The following table gives the density of states near the Fermi level, band gap and surface energy of 15 films with (11-20) faces, as calculated in GPAW 26.7.0 with PBEsol.

| crystal | crystal structure | film | DOS within 0.2 eV of the Fermi level (states/eV per atom) | band gap (eV) | surface energy (J/m²) |
|---|---|---|---|---|---|
| Al3NiCu(11-20) | P3m1 | 8.1 Å | 0.326 | 0.000 | 1.6 |
| FeMo2(11-20) | CdI2 type | 6.5 Å | 1.017 | 0.000 | 2.9 |
| Al3CuPt(11-20) | P3m1 | 4.2 Å | 0.384 | 0.000 | 1.4 |
| PdIr(11-20) | R-3m | 5.4 Å | 1.613 | 0.000 | 2.6 |
| MoB2(11-20) | R-3m | 7.5 Å | 0.445 | 0.000 | 3.4 |
| CoCu(11-20) | WC type | 3.7 Å | 1.055 | 0.000 | 2.3 |
| MnCoGe(11-20) | P6_3/mmc | 6.0 Å | 0.917 | 0.000 | 2.0 |
| TaP(11-20) | WC type | 11.5 Å | 0.435 | 0.000 | 2.9 |
| TaMoCN(11-20) | P3m1 | 4.4 Å | 0.441 | 0.000 | 3.1 |
| NbAlN2(11-20) | R-3m | 4.3 Å | 0.360 | 0.000 | 3.0 |
| ZrTi2C(11-20) | P6_3/mmc | 6.1 Å | 1.187 | 0.000 | 2.5 |
| ZrHfN2(11-20) | P-6m2 | 9.4 Å | 0.514 | 0.000 | 2.9 |
| ZrNbN2(11-20) | P-6m2 | 4.6 Å | 0.769 | 0.000 | 2.7 |
| Ta2C(11-20) | R-3m | 6.2 Å | 0.896 | 0.000 | 3.7 |
| InSb2P3(11-20) | P-6m2 | 9.2 Å | 0.319 | 0.000 | 0.3 |

Of the crystals in the table, Ta2C(11-20) has the highest surface energy, at 3.7 J/m², and InSb2P3(11-20) has the lowest, at 0.3 J/m². There is no clear connection between the surface energy and the density of states near the Fermi level of these crystals. Averaged over the 3 crystals that contain tantalum, the surface energy is 3.2 J/m², compared with 2.3 J/m² for the rest.